The numbers below are calculated, not measured: minimum direct gap, electron affinity and ionisation energy for 15 films that contain aluminium, obtained with r2SCAN in the unnamed code. The crystal structures were relaxed beforehand with PBEsol, not with the method used for these values.

```
crystal            crystal structure    film  minimum direct gap (eV)  electron affinity (eV)  ionisation energy (eV)
Al2GaInP4(11-20)                 R3m   3.9 Å                     2.49                    3.67                     6.0
Al3InAs4(010)                     Cm   4.1 Å                     2.33                    3.60                     5.9
AlBiO3(11-20)                    R3c   8.0 Å                     2.63                    3.35                     5.9
Al3SbAsP(010)                     Cm   4.1 Å                     2.26                    3.69                     5.8
Al2InAsP2(11-20)                P3m1  10.0 Å                     1.50                    4.40                     5.7
AlAgS2(11-20)                   P3m1   5.2 Å                     1.58                    4.34                     5.6
AlGa3In2N6(10-10)               P31m  14.8 Å                     1.62                    3.97                     5.6
AlGa4InAs2P4(010)                 Cm  11.9 Å                     1.68                    4.35                     5.4
GaAlAs2(11-20)                   R3m   6.0 Å                     0.66                    4.94                     5.4
AlAuTe2(11-20)                  P3m1   8.8 Å                     1.39                    4.04                     5.4
AlGa4As4P(010)                    Cm   7.9 Å                     1.59                    4.05                     5.4
AlGaIn2As4(010)                   Cm   8.3 Å                     1.57                    3.92                     5.3
AlGaIn2Sb4(11-20)               P3m1  11.2 Å                     1.20                    3.81                     4.9
ScAl2InN4(11-20)                P3m1   8.3 Å                     1.77                    3.14                     4.9
AlIn2Cu3O6(010)                 C2/m   4.7 Å                     0.55                    3.73                     4.2
```

The ionisation energy ranges from 4.2 eV for AlIn2Cu3O6(010) up to 6.0 eV for Al2GaInP4(11-20). On the whole, minimum direct gap and ionisation energy rise together here. Where the minimum direct gap is larger, the ionisation energy is usually higher as well. ScAl2InN4(11-20) and Al2InAsP2(11-20) go against the trend. The minimum direct gap is larger for ScAl2InN4(11-20) (1.77 eV versus 1.50 eV), but the ionisation energy of ScAl2InN4(11-20) (4.9 eV) is lower than that of Al2InAsP2(11-20) (5.7 eV).